The table lists minimum direct gap and ionisation energy for 9 films that contain tellurium, all computed with WC in Quantum ESPRESSO. All structures had been relaxed with PBE before these runs.

```
crystal            crystal structure                    film  minimum direct gap (eV)  ionisation energy (eV)
MgTe(10-10)                 wurtzite                   4.0 Å                    2.845                    5.85
CdPbTeSe(11-20)                  R3m                   4.4 Å                    2.150                    5.27
MgCd2Te3(11-20)                 P3m1                   9.3 Å                    1.663                    5.53
Cd2HgTe3(100)                  I-4m2                   4.7 Å                    1.480                    5.32
PtTe2(10-10)               CdI2 type                   3.5 Å                    1.135                    4.86
Bi2Sb2Te3Se3(010)                 Cm                   8.4 Å                    1.135                    5.22
Al4TeSeC2(11-20)                   –  7 Å, Se at the surface                    0.923                    4.97
Al2TeC(11-20)                      –  7 Å, Te at the surface                    0.862                    4.72
SnPbTeS(010)                      Cm                   6.6 Å                    0.737                    4.52
```

A larger minimum direct gap usually goes with a higher ionisation energy. CdPbTeSe(11-20) and MgCd2Te3(11-20) go against this: CdPbTeSe(11-20) has the larger minimum direct gap (2.150 eV vs 1.663 eV), yet its ionisation energy is lower (5.27 eV vs 5.53 eV). The largest minimum direct gap belongs to MgTe(10-10) (2.845 eV) and the smallest to SnPbTeS(010) (0.737 eV).